**Computed density and mean nearest-neighbour distance for crystals that contain oxygen**

Calculated with PBEsol in GPAW 26.7.0, the density and mean nearest-neighbour distance of 7 crystals that contain oxygen are collected in the table below. From the formula alone follows the mean atomic mass, which is therefore not a calculated quantity.

```
crystal     structure  density (g/cm³)  mean atomic mass (u)  mean nearest-neighbour distance (Å)
V2O5           I4/mmm             2.82                 25.98                                1.779
CuAgO            Cmme             7.09                 62.47                                1.916
TiZn2SnO6          R3             6.03                 39.33                                1.962
Ba2SrTi3O9       Amm2             5.78                 43.32                                2.075
CsLaNb2O7      P4/mmm             5.59                 51.78                                2.099
HfTiO4         P4/mmm             8.07                 48.39                                2.117
TiO           WC type             5.60                 31.93                                2.136
```

Among these crystals, TiO has the largest mean nearest-neighbour distance, at 2.136 Å, while V2O5 has the smallest, at 1.779 Å. The density gives no clear indication of the mean nearest-neighbour distance here.